### C-axis phonon-limited resistivity at 300 K, volume per atom and density in crystals that contain tantalum

The table below lists the c-axis phonon-limited resistivity at 300 K, volume per atom and density of 6 crystals that contain tantalum. I calculated all values with PBEsol in ABINIT 10.8.3.

| crystal | c-axis phonon-limited resistivity at 300 K (μΩ cm) | volume per atom (Å³) | density (g/cm³) |
|---|---|---|---|
| HfTaC2 (P4/mmm) | 13 | 11.52 | 13.822 |
| HfTaN2 (P-6m2) | 14 | 10.85 | 14.820 |
| Ta2C (CdI2 type) | 13 | 13.61 | 15.202 |
| Ta2Si (I4/mcm) | 29 | 15.83 | 13.638 |
| ZrTaC2 (P4/mmm) | 15 | 11.73 | 10.479 |
| ZrTaC2 (P-6m2) | 29 | 11.73 | 10.486 |

I see a general tendency for the c-axis phonon-limited resistivity at 300 K to be lower when the density is higher. It is a tendency, not a law. The tendency does not hold for Ta2Si compared with ZrTaC2 (P4/mmm). Although the density of Ta2Si is higher (13.638 g/cm³ against 10.479 g/cm³), its c-axis phonon-limited resistivity at 300 K, 29 μΩ cm, is higher than the 15 μΩ cm of ZrTaC2 (P4/mmm). Nearly equal densities need not mean similar c-axis phonon-limited resistivities at 300 K. HfTaC2 has 13.822 g/cm³ and 13 μΩ cm, Ta2Si has 13.638 g/cm³ and 29 μΩ cm.